Calculated substitution energy, change in volume per atom and density of states near the Fermi level of gallium-doped crystals that contain silicon

The table below lists the substitution energy, change in volume per atom and density of states near the Fermi level of 9 gallium-doped crystals that contain silicon, all calculated with PBEsol in GPAW.

| crystal | crystal structure | defect | substitution energy (eV) | change in volume (%) | DOS within 0.4 eV of the Fermi level (states/eV per atom) |
|---|---|---|---|---|---|
| Si3GeC2 | Pmm2 | Ga-doped, cell of 24 atoms | -0.303 | 1.2 | 0.109 |
| Si9GeC2 | Pm | Ga-doped, cell of 24 atoms | -0.148 | 0.9 | 0.102 |
| Si | I4_1/amd | Ga-doped, cell of 32 atoms | 0.198 | 0.8 | 0.370 |
| NbSi2 | I4/mmm | Ga-doped, cell of 27 atoms | 0.968 | 0.7 | 0.383 |
| SrAl2Si2 | P-3m1 | Ga-doped, cell of 30 atoms | 0.537 | 0.6 | 0.206 |
| CdSiTeC | P3m1 | Ga-doped, cell of 36 atoms | -0.341 | 0.2 | 0.252 |
| Si7Ge | R3 | Ga-doped, cell of 32 atoms | 0.184 | 0.0 | 0.143 |
| SiGeSn | P3m1 | Ga-doped, cell of 24 atoms | 0.038 | -0.2 | 0.132 |
| SiGe2Sn | R3m | Ga-doped, cell of 32 atoms | -0.237 | -1.7 | 0.118 |

For the crystals listed, the change in volume per atom and the density of states near the Fermi level appear to vary independently of each other. The largest change in volume per atom in the table belongs to Ga-doped Si3GeC2 (1.2 %), while Ga-doped SiGe2Sn has the smallest (-1.7 %).

The defect energies are for neutral defects, with atoms exchanged with the pure elements.